Calculated band gaps of crystals of space group Cm that contain bismuth

This table gives calculated band gaps for 9 crystals of space group Cm that contain bismuth. The method is LDA, and the program is GPAW 26.7.0. The crystal structures had been relaxed with r2SCAN before these calculations. Unlike the other columns, the mean atomic mass comes from the chemical formula, not from the calculations.

| crystal | mean atomic mass (u) | band gap (eV) |
|---|---|---|
| Cu5AuSn4Bi2 | 117.29 | 0.000 |
| Cd2Bi2S4IBr | 97.78 | 1.530 |
| Ge2Bi2S5 | 80.39 | 0.508 |
| Ge2Bi2Se5 | 106.45 | 0.295 |
| SnPbBiSbCl2O4 | 79.15 | 1.589 |
| Ge2Bi2Te5 | 133.47 | 0.149 |
| GaBi2SbTe6 | 137.50 | 0.000 |
| Al2InBi2As | 110.28 | 0.000 |
| Ge2Bi2Te4S | 122.85 | 0.428 |

There is a tendency for the mean atomic mass to be lower in crystals whose band gap is larger. Ge2Bi2Te5 and Cu5AuSn4Bi2 go against the tendency. With 0.149 eV against 0.000 eV, the band gap of Ge2Bi2Te5 is larger, while its mean atomic mass, 133.47 u, is higher than that of Cu5AuSn4Bi2, 117.29 u. In the series Ge2Bi2S5 0.508 eV, Ge2Bi2Se5 0.295 eV, Ge2Bi2Te5 0.149 eV, only one element changes, moving down its group, and each step lowers the band gap.

Not all of these crystals are necessarily accessible. Calculations like these cannot decide that, and some structures exist only on paper.